## Minimum direct gaps in crystals of four elements, computed values

Calculated values only: minimum direct gaps of 16 crystals of four elements, obtained with GPAW 26.7.0 at the PBE0@PBE level. All calculations start from structures relaxed with PBEsol. Unlike the other columns, the mean atomic mass needs no calculation, only the formula.

| crystal | structure | minimum direct gap (eV) | mean atomic mass (u) |
|---|---|---|---|
| AlB2BiO6 | C2 | 6.69 | 35 |
| BaSrP4O12 | P2/m | 7.91 | 30 |
| LiBiTeSe | Pmn2_1 | 2.11 | 106 |
| K2BrClO6 | Cm | 6.12 | 29 |
| K5PS4Cl2 | Amm2 | 4.75 | 35 |
| Li2TaNbO6 | C2 | 6.53 | 38 |
| MgAl2Se2S2 | C2 | 4.63 | 43 |
| TaAlPb2O6 | P4/mmm | 3.53 | 72 |
| AlGa3In2N6 | P3m1 | 2.47 | 46 |
| CsKMgSe2 | P-4m2 | 3.47 | 71 |
| ZrGePb2O6 | Amm2 | 4.39 | 67 |
| Ba2LaTaO6 | R-3 | 6.34 | 69 |
| Cs2Pb2BrCl5 | Cmmm | 3.30 | 94 |
| LaLuAl2O6 | Imm2 | 7.11 | 46 |
| Al2GaInO6 | R3 | 5.54 | 33 |
| SiGePbN4 | Pm | 2.35 | 52 |

The mean atomic mass mostly runs against the minimum direct gap here, with some exceptions. Not every pair fits. LaLuAl2O6 has 7.11 eV for the minimum direct gap and Al2GaInO6 has 5.54 eV, but the mean atomic mass of LaLuAl2O6 (46 u) is higher than that of Al2GaInO6 (33 u).

At 7.91 eV, the minimum direct gap of BaSrP4O12 is the largest in the set, while LiBiTeSe sits at the bottom with 2.11 eV. Splitting the table, the 9 crystals that contain oxygen give a mean minimum direct gap of 6.02 eV, and the remaining ones 3.30 eV.